Here are 8 crystals with the zinc-blende structure. Their elastic constant C12 and transverse speed of sound were calculated with PET-MAD-S 1.6+D3(BJ) in UPET 0.3.1.

```
crystal  C12 (GPa)  transverse speed of sound (km/s)
AlP             61                               4.5
GaP             58                               3.5
AlAs            53                               3.3
CdSe            45                               1.6
HgSe            44                               1.2
AlSb            41                               2.5
GaSb            38                               2.3
CdTe            36                               1.4
```

The elastic constant C12 ranges from 36 GPa for CdTe to 61 GPa for AlP. Where the elastic constant C12 is higher, the transverse speed of sound is mostly higher as well. CdSe breaks the pattern relative to AlSb, with a higher elastic constant C12 (45 GPa vs 41 GPa) but a lower transverse speed of sound (1.6 km/s vs 2.5 km/s). In the series AlP 61 GPa, AlAs 53 GPa, AlSb 41 GPa, the elastic constant C12 decreases with every step down the group.